**Results for selenium-doped crystals that contain fluorine, distance to the site's neighbours and gap between filled and empty levels**

The table lists 7 selenium-doped crystals that contain fluorine. For each, the distance to the site's neighbours and gap between filled and empty levels come from PBEsol calculations run in VASP.

| crystal | crystal structure | defect | mean distance to neighbours (Å) | gap between filled and empty levels (eV) |
|---|---|---|---|---|
| MnF2 | P4_2/mnm | Se-doped, cell of 24 atoms | 2.3669 | 0.0 |
| PbF2 | R-3m | Se-doped, −3% biaxial strain in the (111) plane, cell of 24 atoms | 3.0701 | 0.0 |
| BaClF | P4/nmm | Se-doped, cell of 24 atoms | 3.2839 | 0.2 |
| SrClF | P4/nmm | Se-doped, cell of 24 atoms | 3.2727 | 0.3 |
| MgF2 | P4_2/mnm | Se-doped, −1% biaxial strain in the (001) plane, cell of 24 atoms | 2.4915 | 0.4 |
| LiF | rock salt | Se-doped, cell of 32 atoms | 2.4668 | 0.7 |
| Mg3Br4F2 | I4/mmm | Se-doped, cell of 36 atoms | 2.6792 | 0.8 |

For this set, the gap between filled and empty levels and the distance to the site's neighbours appear unrelated.